Computed density, longitudinal speed of sound and shear modulus of crystals of three elements

The table lists the density, longitudinal speed of sound and shear modulus of 10 crystals of three elements, calculated with PET-OMat-S in UPET.

| crystal | structure | density (g/cm³) | longitudinal speed of sound (km/s) | shear modulus (GPa) |
|---|---|---|---|---|
| CoIr3Si4 | Pm | 11.251 | 5.425 | 94 |
| NiCuRh | P3m1 | 9.992 | 5.416 | 83 |
| CoCu4Ag | Cm | 9.181 | 4.541 | 42 |
| Au2As2P | C2/m | 8.629 | 3.286 | 22 |
| In5Fe6Pb | Immm | 8.353 | 3.876 | 35 |
| TiCuAg | P3m1 | 7.750 | 4.361 | 32 |
| Ti3MoN2 | Imm2 | 5.924 | 6.889 | 77 |
| Cd3HgSe4 | P-43m | 5.880 | 3.273 | 15 |
| YScN2 | P-3m1 | 5.126 | 8.171 | 129 |
| GaBP2 | R3m | 3.684 | 7.386 | 72 |

The shear modulus mostly increases together with the longitudinal speed of sound. Compared with CoIr3Si4, GaBP2 has a higher longitudinal speed of sound (7.386 km/s against 5.425 km/s) but a lower shear modulus (72 GPa against 94 GPa), contrary to the trend. The highest longitudinal speed of sound in the set belongs to YScN2, at 8.171 km/s, while Cd3HgSe4 has the lowest longitudinal speed of sound, at 3.273 km/s.